# Computed mean nearest-neighbour distance and density of states at the Fermi level for crystals that contain cobalt

For 18 crystals that contain cobalt, we calculated the mean nearest-neighbour distance and density of states at the Fermi level with r2SCAN, using the unnamed plane-wave code, and the results are collected in the table below.

<table>
<tr><th>crystal</th><th>structure</th><th>mean nearest-neighbour distance (Å)</th><th>DOS at the Fermi level (states/eV per atom)</th></tr>
<tr><td>MnCoNiW</td><td>Fmmm</td><td>2.4367</td><td>1.07</td></tr>
<tr><td>Fe5Co3Ni2</td><td>Cmmm</td><td>2.4431</td><td>0.86</td></tr>
<tr><td>MnFe2Co2NiPdPt</td><td>R3m</td><td>2.4946</td><td>0.71</td></tr>
<tr><td>CoTe</td><td>NiAs type</td><td>2.5992</td><td>0.70</td></tr>
<tr><td>Gd2MnCoPb2</td><td>P-4m2</td><td>2.8937</td><td>0.61</td></tr>
<tr><td>FeCo3</td><td>Cu3Au type</td><td>2.5015</td><td>0.53</td></tr>
<tr><td>CoCu5Sn2</td><td>Pmm2</td><td>2.5777</td><td>0.48</td></tr>
<tr><td>CoIr3Si4</td><td>Pm</td><td>2.3503</td><td>0.40</td></tr>
<tr><td>CoSi2</td><td>fluorite</td><td>2.3014</td><td>0.32</td></tr>
<tr><td>CoB</td><td>Cmcm</td><td>1.9427</td><td>0.31</td></tr>
<tr><td>Co3PtSi3Ge</td><td>Pm</td><td>2.2932</td><td>0.26</td></tr>
<tr><td>CoSi2</td><td>I4/mmm</td><td>2.3101</td><td>0.25</td></tr>
<tr><td>CoCuSi4</td><td>R-3m</td><td>2.3050</td><td>0.24</td></tr>
<tr><td>CoNi3Si4</td><td>Pm</td><td>2.2573</td><td>0.24</td></tr>
<tr><td>Co2NiSi6</td><td>I4/mmm</td><td>2.2933</td><td>0.22</td></tr>
<tr><td>CoB</td><td>Pnma</td><td>1.9497</td><td>0.12</td></tr>
<tr><td>CoSbO3</td><td>P4mm</td><td>1.9379</td><td>0.06</td></tr>
<tr><td>CoAsO3</td><td>P4mm</td><td>1.8888</td><td>0.03</td></tr>
</table>

Of all the entries, MnCoNiW reaches the highest density of states at the Fermi level, 1.07 states/eV per atom, whereas CoAsO3 shows the lowest, 0.03 states/eV per atom. There is a broad tendency for the mean nearest-neighbour distance to be larger in crystals whose density of states at the Fermi level is higher. The trend does not hold for MnCoNiW and Gd2MnCoPb2. Although the density of states at the Fermi level of MnCoNiW, 1.07 states/eV per atom, is higher than that of Gd2MnCoPb2, 0.61 states/eV per atom, its mean nearest-neighbour distance is smaller, at 2.4367 Å against 2.8937 Å. For the 3 crystals that contain manganese, the mean density of states at the Fermi level comes to 0.80 states/eV per atom, against 0.33 states/eV per atom for all others.